# The density and mean nearest-neighbour distance of crystals of three elements from calculation

Calculations with VASP 6.6.1 at the PBEsol level supply the density and mean nearest-neighbour distance of the 10 crystals of three elements assembled in the table. The column of mean atomic masses derives from the formulas and not from the calculations.

```
crystal            density (g/cm³)  mean nearest-neighbour distance (Å)  mean atomic mass (u)
TiWO4 (Pc)                   8.227                                 1.99                 49.28
ZrSnO4 (Pmmm)                6.061                                 2.08                 45.66
NiRh2Te4 (Cm)                8.800                                 2.60                110.70
Ca2Ni6P5 (I4/mmm)            5.649                                 2.35                 45.17
InAuAs2 (P4/mmm)             9.463                                 2.70                115.41
SiGe3Sn2 (P3m1)              5.115                                 2.52                 80.57
HfTi2O6 (I4/mmm)             7.099                                 2.10                 41.14
CuRhF8 (Imm2)                4.110                                 1.82                 31.84
Co3NiSi8 (I4/mmm)            5.069                                 2.30                 38.35
GaTlP2 (R3m)                 5.957                                 2.41                 84.01
```

At one end of the range of densities stands InAuAs2 with 9.463 g/cm³, at the other CuRhF8 with 4.110 g/cm³. The data suggest that the density is generally higher in crystals whose mean atomic mass is higher. One pair that goes against it is SiGe3Sn2 and HfTi2O6. Although SiGe3Sn2 has the higher mean atomic mass, 80.57 u compared with 41.14 u, its density of 5.115 g/cm³ is lower than the 7.099 g/cm³ of HfTi2O6. That SiGe3Sn2 is less dense than HfTi2O6 even though its atoms are heavier is due to the room they take up, with a volume per atom of 26.16 Å³ compared with 9.62 Å³ for HfTi2O6.